**Point defects in crystals that contain oxygen and their calculated gap between filled and empty levels and distance to the site's neighbours**

Listed below are the gap between filled and empty levels and distance to the site's neighbours of 11 point defects in crystals that contain oxygen, as calculated using r2SCAN and the unnamed code.

\begin{tabular}{lrrrr}
\hline
crystal & crystal structure & defect & gap between filled and empty levels (eV) & mean distance to neighbours (Å) \\
\hline
CaSnO3 & R-3 & Se-doped, cell of 40 atoms & 2.900 & 2.60 \\
MgTi2O5 & Cmcm & Se-doped, cell of 48 atoms & 2.092 & 2.46 \\
MgTa2O6 & P4\_2/mnm & P-doped, cell of 36 atoms & 1.240 & 2.39 \\
Ga4GeO8 & C2/m & 12.5\% S & 0.234 & 2.29 \\
Ca2VO3 & C2/m & Cr-doped, cell of 48 atoms & 1.088 & 2.22 \\
TiO2 & I4\_1/amd & Mg-doped, cell of 30 atoms & 0.000 & 2.05 \\
NbAlO4 & C2/m & Sn-doped, cell of 36 atoms & 0.340 & 2.04 \\
Y2TaNbO8 & C2 & N-doped, cell of 24 atoms & 1.241 & 1.98 \\
Sr3V2O8 & R-3m & Hf-doped, cell of 26 atoms & 0.072 & 1.91 \\
WMoO6 & P4mm & 8.33\% H & 0.000 & 1.75 \\
Cu2O & Pn-3m & H-doped, cell of 24 atoms & 0.000 & 1.61 \\
\hline
\end{tabular}

There is a tendency for the gap between filled and empty levels to increase along with the distance to the site's neighbours: crystals with a larger distance to the site's neighbours mostly have a larger gap between filled and empty levels. An exception is Ga4GeO8 with 12.5% S: its distance to the site's neighbours (2.29 Å) is larger than that of N-doped Y2TaNbO8 (1.98 Å), yet its gap between filled and empty levels (0.234 eV) is smaller than that of N-doped Y2TaNbO8 (1.241 eV).